The table lists elastic constant C13, Young's modulus, density and elastic constant C44 for 6 crystals of space group I-42m that contain oxygen. All values were calculated with PBEsol in the unnamed code.

```
crystal    C13 (GPa)  Young's modulus (GPa)  density (g/cm³)  C44 (GPa)
Zr3GeO8        116.5                    179              6.0      30.86
KLi2AsO4        34.4                     82              3.2      31.84
Zn2AlAgO4      123.1                     80              5.7      31.20
KNa2AsO4        33.6                     53              3.1      25.13
Mn2AlAgO4      115.8                     43              5.1      24.42
Cs3NbO8         15.6                     31              4.6       8.24
```

Zr3GeO8 and KNa2AsO4 mark the two ends of the range in density, with 6.0 g/cm³ and 3.1 g/cm³. As a rule, the entries with a higher elastic constant C13 are also those with a higher density. Compare KLi2AsO4 with Cs3NbO8. KLi2AsO4 has the higher elastic constant C13, 34.4 GPa against 15.6 GPa, and still its density of 3.2 g/cm³ is lower than the 4.6 g/cm³ of Cs3NbO8.